### Crystals of four elements: maximum zone-centre phonon frequency without LO shift, density and minimum optical phonon frequency

Calculated with SevenNet-0+D3(BJ) in SevenNet, the maximum zone-centre phonon frequency without LO shift, density and minimum optical phonon frequency of 12 crystals of four elements are collected in the table below.

| crystal | structure | max. phonon at Γ, no LO shift (cm⁻¹) | density (g/cm³) | min. optical phonon at Γ (cm⁻¹) |
|---|---|---|---|---|
| TaPbSbO6 | F-43m | 882.0 | 8.0 | -82.4 |
| ZrTiPb2O6 | P4/mmm | 735.8 | 8.0 | -212.0 |
| KLiTa2O6 | R3 | 931.4 | 6.8 | 69.2 |
| AlGaIn2O6 | R-3 | 655.0 | 6.5 | 93.2 |
| Ba2NbAlO6 | Fm-3m | 748.2 | 6.3 | 127.5 |
| MgZnSn2O4 | P4mm | 527.8 | 5.8 | -30.6 |
| ZrHf2SnS8 | I-42m | 349.0 | 5.6 | 34.5 |
| Be2HgSeS2 | Imm2 | 516.3 | 5.6 | 56.5 |
| YAlGaN3 | I4mm | 734.9 | 5.6 | -195.6 |
| AlGaIn2Sb4 | R3m | 283.0 | 5.3 | 28.1 |
| TiSnN2Cl2 | Pmm2 | 704.6 | 4.1 | -159.6 |
| Al2Ga2InP5 | Imm2 | 412.1 | 3.6 | 55.7 |

Taken over the whole table, a higher density is mostly found together with a higher maximum zone-centre phonon frequency without LO shift. The tendency does not hold for TiSnN2Cl2 and ZrHf2SnS8. Of the two, TiSnN2Cl2 has the higher maximum zone-centre phonon frequency without LO shift (704.6 cm⁻¹ against 349.0 cm⁻¹), while its density is lower: 4.1 g/cm³ against 5.6 g/cm³. Negative entries in the phonon table stand for imaginary frequencies. Where one appears, the structure is not stable in the form considered.